Surface energy, ionisation energy, electron affinity and band gap of films with (11-20) faces

Using the unnamed code with r2SCAN+D3(BJ), we computed the surface energy, ionisation energy, electron affinity and band gap of 9 films with (11-20) faces. The results are listed in the table.

```
crystal,crystal structure,film,surface energy (J/m²),ionisation energy (eV),electron affinity (eV),band gap (eV)
NaAuSe(11-20),P6_3/mmc,6.6 Å,0.46,5.3,3.8,1.522
RbSrCO3F(11-20),P-6m2,13.2 Å,0.60,5.6,1.3,4.312
Li5NCl2(11-20),R-3m,7.2 Å,0.69,3.5,1.5,2.020
CdCN2(11-20),R-3m,15.9 Å,0.71,5.0,2.5,2.548
ScInCu2O4(11-20),P-3m1,6.5 Å,1.26,4.5,3.7,0.839
ZnAlInO4(11-20),R3m,4.9 Å,1.60,5.8,4.1,1.775
ScAl2InN4(11-20),P3m1,5.0 Å,1.96,4.9,3.4,1.498
MgZn2N2(11-20),P-3m1,8.3 Å,2.16,4.8,4.4,0.423
ScInN2(11-20),R-3m,11.5 Å,2.62,4.2,3.5,0.651
```

The band gap ranged from 0.423 eV for MgZn2N2(11-20) to 4.312 eV for RbSrCO3F(11-20). Crystals with a higher surface energy tended to have a smaller band gap. The trend was broken by CdCN2(11-20) and NaAuSe(11-20): although the surface energy of CdCN2(11-20) (0.71 J/m²) was higher than that of NaAuSe(11-20) (0.46 J/m²), its band gap (2.548 eV) was larger than that of NaAuSe(11-20) (1.522 eV).